**Crystals of space group Imm2: computed maximum zone-centre phonon frequency without LO shift, minimum optical phonon frequency and mean nearest-neighbour distance**

The table lists 7 crystals of space group Imm2. For each, the maximum zone-centre phonon frequency without LO shift, minimum optical phonon frequency and mean nearest-neighbour distance come from MACE-MPA-0 calculations run in MACE.

\begin{tabular}{lrrr}
\hline
crystal & max. phonon at Γ, no LO shift (cm⁻¹) & min. optical phonon at Γ (cm⁻¹) & mean nearest-neighbour distance (Å) \\
\hline
ZrAl2PbO6 & 717.46 & -198.9 & 1.9880 \\
Si4Ge4PbC & 489.37 & 41.2 & 2.3149 \\
Zn3TeO2 & 376.31 & 74.5 & 2.1301 \\
EuAlPtGe2 & 300.14 & 65.8 & 2.6205 \\
In7Sb4P3 & 288.83 & 30.2 & 2.7139 \\
CdHg2S3 & 253.59 & 27.2 & 2.5843 \\
Na2Bi2Te3Se & 153.78 & -87.6 & 3.0668 \\
\hline
\end{tabular}

There is a tendency for the maximum zone-centre phonon frequency without LO shift to be lower in crystals whose mean nearest-neighbour distance is larger. Compare Si4Ge4PbC with Zn3TeO2: mean nearest-neighbour distance 2.3149 Å against 2.1301 Å, maximum zone-centre phonon frequency without LO shift 489.37 cm⁻¹ against 376.31 cm⁻¹. The mean nearest-neighbour distance of Si4Ge4PbC is larger, and still its maximum zone-centre phonon frequency without LO shift is higher. The mean nearest-neighbour distance ranges from 1.9880 Å for ZrAl2PbO6 to 3.0668 Å for Na2Bi2Te3Se. The phonon table lists imaginary frequencies as negative values. Any such value shows that the structure is not stable in this form.